# Crystals that contain boron: Poisson's ratio, elastic constant C44 and elastic constant C12

The table lists the Poisson's ratio, elastic constant C44 and elastic constant C12 of 8 crystals that contain boron. All values were calculated with optB88-vdW in CP2K 2026.2.

```
crystal      structure  Poisson's ratio  C44 (GPa)  C12 (GPa)
BP         zinc blende             0.12     185.69      68.19
BaB6             Pm-3m             0.15     108.25      30.02
LaB6             Pm-3m             0.20      88.74      29.48
BP            P6_3/mmc             0.23       6.80     103.70
Al3BAs2P2         P3m1             0.25      40.41      48.08
HfB          rock salt             0.28      58.17      59.59
TiB          rock salt             0.30      46.23      56.81
InBSb2             R3m             0.30      22.88      33.09
```

There is an inverse tendency between elastic constant C44 and Poisson's ratio. Crystals with a higher elastic constant C44 mostly show a lower Poisson's ratio. The trend does not hold for TiB and BP (P6_3/mmc). TiB has a higher elastic constant C44 than BP (P6_3/mmc) (46.23 GPa and 6.80 GPa). Its Poisson's ratio of 0.30 is still higher than the 0.23 of BP (P6_3/mmc).